We calculate the distance to the site's neighbours and change in volume per atom of 9 point defects in crystals that contain lead with r2SCAN in the unnamed code and collect the values in the table below.

| crystal | crystal structure | defect | mean distance to neighbours (Å) | change in volume (%) |
|---|---|---|---|---|
| Sn3Pb3SeS5 | Cm | 11.1% Li | 2.9060 | -5.245 |
| PbTe | rock salt | Mn-doped, cell of 32 atoms | 3.0592 | -1.732 |
| Ti4HgPbC2 | P-6m2 | Ga-doped, cell of 32 atoms | 3.0502 | -1.696 |
| Ti3PbO7 | P2_1/m | Sn-doped, cell of 44 atoms | 2.4025 | -0.407 |
| SnPb5Te4S2 | Pm | Sb-doped, cell of 24 atoms | 3.1364 | -0.369 |
| ScTaPb2O6 | Amm2 | Sb-doped, cell of 30 atoms | 2.0175 | -0.329 |
| Pb4TeSe3 | Cmmm | Bi-doped, cell of 32 atoms | 3.1703 | -0.306 |
| Ta3Pb | Pm-3n | Hf-doped, cell of 32 atoms | 3.1359 | 0.625 |
| PbO2 | rutile | 6.25% C | 2.2742 | 2.387 |

Knowing the distance to the site's neighbours tells us little about the change in volume per atom here. The distance to the site's neighbours peaks at 3.1703 Å for Bi-doped Pb4TeSe3 and bottoms out at 2.0175 Å for Sb-doped ScTaPb2O6. Averaged over the 3 crystals that contain oxygen, the distance to the site's neighbours is 2.2314 Å. The remaining crystals average 3.0763 Å.